## Computed effective electron mass and minimum direct gap for a set of crystals of four elements

Calculated values of effective electron mass and minimum direct gap are reported here for 12 crystals of four elements. They were obtained with SIESTA at the vdW-DF-cx level. The atomic positions and cell parameters used were those obtained from a previous PBEsol relaxation.

| crystal | electron mass (mₑ) | minimum direct gap (eV) |
|---|---|---|
| LaScSi2O7 (C2) | 2.056 | 4.9 |
| NaAgH2O2 (Pma2) | 0.644 | 1.4 |
| Ca2TiSnO6 (P4/mmm) | 0.634 | 2.5 |
| Sr2ScBiO6 (C2/c) | 0.533 | 1.8 |
| LaLuSi2O7 (C2) | 0.532 | 4.7 |
| ScZnAlO4 (R3m) | 0.407 | 3.4 |
| KLaSn2O6 (P4/mmm) | 0.189 | 1.8 |
| MgZn2CdO4 (Amm2) | 0.185 | 0.8 |
| BaCaSn2O6 (P4/mmm) | 0.172 | 1.7 |
| BaSr2Sn3O9 (P4/mmm) | 0.167 | 1.6 |
| Na2Zn2SeC (P4mm) | 0.121 | 0.8 |
| Al2Ga2SbAs3 (Pm) | 0.080 | 0.7 |

LaScSi2O7 shows the largest minimum direct gap of all entries, 4.9 eV. At the other end of the range lies Al2Ga2SbAs3, with 0.7 eV. The effective electron mass and the minimum direct gap are positively correlated in this set, in that a larger effective electron mass usually goes together with a larger minimum direct gap. NaAgH2O2 and ScZnAlO4 provide a counterexample. The effective electron mass of NaAgH2O2 is larger (0.644 mₑ against 0.407 mₑ), but the minimum direct gap of NaAgH2O2 is smaller (1.4 eV against 3.4 eV). The 3 crystals that contain lanthanum have a mean minimum direct gap of 3.8 eV, compared with 1.6 eV for the remainder.